I calculated the volume per atom, density, density of states near the Fermi level and formation energy for 9 crystals of space group Cmcm with r2SCAN, using VASP 6.6.1, and list the results below.

```
crystal  volume per atom (Å³)  density (g/cm³)  DOS within 0.2 eV of the Fermi level (states/eV per atom)  formation energy (eV/atom)
Ti2V                    15.88              5.1                                                      1.216                      0.1118
LaGa2Co                 19.56              7.2                                                      0.908                     −0.4774
CaAg                    26.86              4.6                                                      0.576                     −0.3083
GaRe3                   14.82             17.6                                                      0.528                      0.0718
Al2In                   20.09              4.6                                                      0.394                      0.1762
SrPb                    36.56              6.7                                                      0.356                     −0.7339
PtB                     10.83             15.8                                                      0.336                      0.1125
NiB                      7.90              7.3                                                      0.266                     −0.2492
Re3C                    12.31             19.2                                                      0.250                      0.1472
```

On the whole, the density falls as the volume per atom rises, though not for every pair. GaRe3 and NiB go against this: GaRe3 has the larger volume per atom of the two (14.82 Å³ against 7.90 Å³), yet its density is higher (17.6 g/cm³ against 7.3 g/cm³). Density depends only on the mean atomic mass and the volume per atom. GaRe3 has the larger volume per atom, but its atoms average 157 u against 35 u for NiB, and that is enough to make GaRe3 the denser crystal. Of all entries, SrPb shows the largest volume per atom (36.56 Å³) and NiB the smallest (7.90 Å³).